The volume per atom and net spin moment per atom of 10 crystals of space group C2 that contain iron were calculated with PBE. The program was VASP. The results are in the table. Unlike the other values, the mean atomic mass follows directly from the formula. With PBE, volumes usually come out slightly too large, and densities slightly too low.

| crystal | volume per atom (Å³) | net moment per atom (μB) | mean atomic mass (u) |
|---|---|---|---|
| K2FeCoSe4 | 27.45 | 0.128 | 63.6 |
| NaFeP2S7 | 24.13 | 0.091 | 33.2 |
| Mg3V5Fe | 15.90 | 0.081 | 42.6 |
| Fe3Ni3P2 | 11.07 | 0.802 | 50.7 |
| V2FeAuO7 | 13.33 | 0.455 | 42.4 |
| Sr2AlFe2 | 24.91 | 0.000 | 62.8 |
| Fe2CoNi3 | 11.18 | 1.463 | 57.8 |
| LiFeAs2O7 | 12.19 | 0.455 | 29.5 |
| MnFe2Ni3P2 | 11.18 | 0.849 | 50.6 |
| Fe6BP | 10.46 | 1.477 | 47.1 |

The net spin moment per atom and the volume per atom mostly move in opposite ways. A crystal with a larger net spin moment per atom usually has a smaller volume per atom. The trend has exceptions. One is K2FeCoSe4. Its net spin moment per atom is 0.128 μB, above the 0.081 μB of Mg3V5Fe. But its volume per atom, 27.45 Å³, is larger than the 15.90 Å³ of Mg3V5Fe. Of all the crystals, Fe6BP has the largest net spin moment per atom. It is 1.477 μB. At the other end stands Sr2AlFe2, with 0.000 μB. 3 crystals in the table contain nickel. Their mean net spin moment per atom is 1.038 μB. The other crystals have a mean net spin moment per atom of 0.384 μB.